Below are the band gap and net spin moment per atom of 9 crystals that contain iron. All values come from calculations with PBE+U in VASP 6.6.1.

```
crystal    structure  band gap (eV)  net moment per atom (μB)
FeO        rock salt           0.00                     2.002
MgFeF4          Cmmm           3.28                     0.667
AlFe2O4       spinel           0.00                     1.286
AlGaFe4O8      F-43m           0.00                     1.286
FeO         P4_2/mmc           0.52                     2.000
FeSbO3           R3c           2.16                     0.000
GaFe2O4       spinel           0.00                     1.286
La2AlFeO6      Fm-3m           2.39                     0.500
ZrFeO3           R3c           2.89                     0.000
```

There is a general trend in the table. When the band gap is larger, the net spin moment per atom is in most cases smaller. Compare MgFeF4 with FeSbO3: the band gap is larger for MgFeF4 (3.28 eV) than for FeSbO3 (2.16 eV), while the net spin moment per atom of MgFeF4 (0.667 μB) is larger than that of FeSbO3 (0.000 μB). This is an exception to the tendency.